The table below lists Fermi velocity and bulk modulus for 10 crystals of two elements, all calculated at the r2SCAN level with the unnamed plane-wave code.

```
crystal   structure  mean Fermi velocity (×10⁵ m/s)  bulk modulus (GPa)
In3Pb          Cmmm                           11.47               41.96
LiCd3    Cu3Au type                           12.33               45.60
GaS       rock salt                            8.69               77.63
MnAg      CsCl type                            8.47               95.55
TaGe       P6_3/mmc                            4.05              124.74
TiAs      rock salt                            4.50              124.75
Ti3Au    Cu3Au type                            1.95              144.04
FeMo      CsCl type                            4.24              200.09
VNi2           Immm                            3.62              234.68
NbMo2     CdI2 type                            7.65              239.19
```

Among these crystals, NbMo2 has the highest bulk modulus (239.19 GPa) and In3Pb the lowest (41.96 GPa). Where the bulk modulus is higher, the Fermi velocity is usually lower. For NbMo2 and TaGe, things go the other way: NbMo2 leads in bulk modulus with 239.19 GPa against 124.74 GPa, but its Fermi velocity is higher, at 7.65 ×10⁵ m/s compared with 4.05 ×10⁵ m/s.